Listed below are 15 crystals that contain oxygen together with their elastic constant C13 and elastic constant C33, each obtained from a CHGNet 0.3.0 calculation in the chgnet package.

```
crystal,C13 (GPa),C33 (GPa)
La2YAlO6 (R-3),82.67,206
Ga2O3 (R-3c),124.29,239
RbKPt2O3 (R-3m),-2.61,23
TiNiO3 (R-3),101.51,186
Sr3HfVO7 (I4mm),77.49,217
Ti2FeNiO6 (R3),92.50,161
La2TiBiO6 (R3),55.52,82
HfO2 (rutile),165.52,381
Hf2FeNiO6 (R3),85.12,148
Bi2SO2 (I4/mmm),68.33,114
ZrFe2PbO6 (R3),72.69,129
Li2TaSbO6 (R-3),92.55,222
TiO2 (P4_2/mnm),149.28,388
AlFe2BiO6 (R3),91.04,171
Sr2NbSnO6 (P4/mmm),90.10,269
```

Of the crystals listed, TiO2 has the highest elastic constant C33, at 388 GPa, and RbKPt2O3 the lowest elastic constant C33, at 23 GPa. On balance, a higher elastic constant C13 goes with a higher elastic constant C33 in this set.

One departure from the trend involves TiNiO3 and Sr2NbSnO6. The elastic constant C13 is 101.51 GPa for TiNiO3 and 90.10 GPa for Sr2NbSnO6, whereas the elastic constant C33 is 186 GPa and 269 GPa respectively, so the elastic constant C33 of TiNiO3 is lower despite its higher elastic constant C13. Averaged over the 3 crystals that contain bismuth, the elastic constant C33 is 122 GPa. For the remaining crystals the average is 214 GPa.